## Crystals that contain oxygen and their density, electronic permittivity and static permittivity

We calculate the density, electronic permittivity and static permittivity of 6 crystals that contain oxygen with RPBE in the unnamed plane-wave code, and the following table reports the results.

```
crystal	density (g/cm³)	electronic relative permittivity	static relative permittivity
CaSO4 (F-43m)	1.4	1.8	3.56
LiAlO2 (R-3m)	3.2	3.1	13.54
ZrO2 (I4_1/amd)	4.6	4.4	18.63
ZrO2 (P4_2/mnm)	5.1	5.1	51.16
BaTiO3 (R3m)	5.5	5.2	26.97
ZrO2 (Pca2_1)	5.7	5.4	32.21
```

ZrO2 (Pca2_1) shows the highest density in the table (5.7 g/cm³), while CaSO4 shows the lowest (1.4 g/cm³). Ordering the crystals by density reproduces their order by electronic permittivity exactly. If we separate the 3 crystals that contain zirconium from the rest, their mean density is 5.1 g/cm³, against 3.4 g/cm³ for the remainder.

The densities from RPBE are usually slightly too low, because the volumes it gives are slightly larger than measured.